Lattice parameter a and formation energy of crystals of space group P3m1 that contain boron

Calculated lattice parameter a and formation energy for 16 crystals of space group P3m1 that contain boron (PBEsol, GPAW 26.7.0).

| crystal | a (Å) | formation energy (eV/atom) |
|---|---|---|
| In3BN4 | 3.326 | 0.1462 |
| AlB2Sb2As | 3.783 | 0.1643 |
| AlBP2 | 3.490 | -0.2001 |
| AlBBiAs | 3.337 | 0.2932 |
| ScBN2 | 3.043 | -0.7964 |
| B3Sb2As | 3.573 | 0.2808 |
| Ga2BSb2As | 4.001 | 0.0741 |
| AlB3As2N2 | 3.128 | -0.1889 |
| InB5Sb4As2 | 3.701 | 0.3159 |
| CuAgB2H8 | 4.054 | 0.1124 |
| TaBC2 | 3.023 | 0.5947 |
| InBN2 | 3.034 | 0.0541 |
| B2AsN | 2.986 | 0.0998 |
| TaSi2B | 3.453 | 0.0458 |
| YScBN3 | 3.114 | -0.7075 |
| In5BP2N4 | 3.539 | 0.0149 |

TaBC2 has the highest formation energy, at 0.5947 eV/atom. ScBN2 has the lowest, at -0.7964 eV/atom. In this table the formation energy and the lattice parameter a show no clear relation. Taking only the 7 crystals that contain nitrogen gives a mean formation energy of -0.1968 eV/atom. All other entries give 0.1868 eV/atom.